Films with (11-20) faces: work function and surface energy

I run PBEsol calculations in Quantum ESPRESSO for 8 films with (11-20) faces, and the table shows the resulting work function and surface energy.

```
crystal           crystal structure   film  work function (eV)  surface energy (J/m²)
Bi(11-20)                      R-3m  9.1 Å                4.04                  0.432
HfSn(11-20)                    R-3m  6.4 Å                3.60                  1.359
NbN(11-20)                  WC type  7.4 Å                4.14                  3.212
ZrTi2CN2(11-20)                P3m1  9.3 Å                3.24                  3.055
NiTe(11-20)               NiAs type  6.0 Å                4.70                  0.702
WN(11-20)                   WC type  5.7 Å                4.54                  2.029
GePb2C(11-20)                   R3m  9.9 Å                3.99                  0.939
Al2NiCuPt(11-20)               P3m1  6.1 Å                4.71                  1.691
```

Of all the crystals here, Al2NiCuPt(11-20) comes out with the largest work function (4.71 eV), while ZrTi2CN2(11-20) has the smallest (3.24 eV). Sorting by surface energy does not bring the work function into any clear order in this set.